**Surface energy, band gap and mean nearest-neighbour distance of films that contain yttrium**

For 11 films that contain yttrium, the surface energy, band gap and mean nearest-neighbour distance were calculated with LDA using the unnamed code. The results are collected in the following table.

```
crystal          crystal structure    film  surface energy (J/m²)  band gap (eV)  mean nearest-neighbour distance (Å)
YB6(111)                     Pm-3m   4.7 Å                   1.87           0.00                                1.770
Y4Te4SeS(100)                 Imm2   8.9 Å                   0.72           0.47                                2.792
YBiTeO2(100)                  I4mm   3.9 Å                   0.79           1.59                                2.288
Y2ScInN4(11-20)               R-3m   6.7 Å                   2.22           1.04                                2.135
NaYAsBr(11-20)                 R3m   4.1 Å                   0.70           1.37                                2.719
YSc2In2N5(010)                Imm2   9.2 Å                   1.13           0.94                                2.232
YIr2Si2(100)                I4/mmm  10.0 Å                   2.45           0.00                                2.475
LaYO3(11-20)                 P-3m1   3.8 Å                   1.20           2.81                                2.149
YTaC2(10-10)                  R-3m   5.6 Å                   3.41           0.00                                2.089
La2YScO6(010)                   Cm   7.5 Å                   1.05           3.06                                2.101
YP(001)                  rock salt  11.2 Å                   0.94           0.00                                2.743
```

The crystals Y4Te4SeS(100) and YB6(111) mark the two ends of the range in mean nearest-neighbour distance, with 2.792 Å and 1.770 Å, respectively. Crystals with a higher surface energy tend to have a smaller mean nearest-neighbour distance, although the relation is not strict. The trend does not hold for all pairs. The surface energy of YIr2Si2(100) is higher than that of La2YScO6(010) (2.45 J/m² against 1.05 J/m²), but its mean nearest-neighbour distance is larger (2.475 Å against 2.101 Å).